Table of net spin moments per atom for crystals that contain vanadium

Here are net spin moments per atom for 21 crystals that contain vanadium. The calculations used HSE06 and were carried out in the unnamed code. Geometries were taken from a PBE relaxation done beforehand. The column of mean atomic mass comes from the chemical formula alone.

| crystal | net moment per atom (μB) | mean atomic mass (u) |
|---|---|---|
| V2PBr (Amm2) | 0.000 | 53.19 |
| ZrNbVN3 (I4mm) | 0.000 | 46.18 |
| VSn11O24 (Pmm2) | 0.023 | 48.35 |
| Ti3VO8 (Cm) | 0.083 | 26.88 |
| TiVO4 (P2_1/c) | 0.167 | 27.13 |
| TiVO4 (Imm2) | 0.167 | 27.13 |
| TiVO4 (Pc) | 0.167 | 27.13 |
| Nb4VN5 (C2/m) | 0.175 | 49.26 |
| Nb4VN5 (I4/mmm) | 0.195 | 49.26 |
| VSiC2 (P-4m2) | 0.250 | 25.76 |
| TiV3O8 (Immm) | 0.250 | 27.39 |
| TiV3O8 (Pmmm) | 0.250 | 27.39 |
| VAuO2 (R-3m) | 0.257 | 69.98 |
| VO2 (I4_1/amd) | 0.333 | 27.65 |
| VO2 (rutile) | 0.333 | 27.65 |
| VO2 (fluorite) | 0.333 | 27.65 |
| VInO3 (R32) | 0.400 | 42.75 |
| VBO3 (R-3c) | 0.400 | 21.95 |
| V3MoO8 (Cm) | 0.417 | 31.40 |
| VWN2 (P4/mmm) | 0.462 | 65.70 |
| VCr3C4 (Pmmm) | 0.832 | 31.87 |

The net spin moments per atom and the mean atomic masses in this table are not clearly related.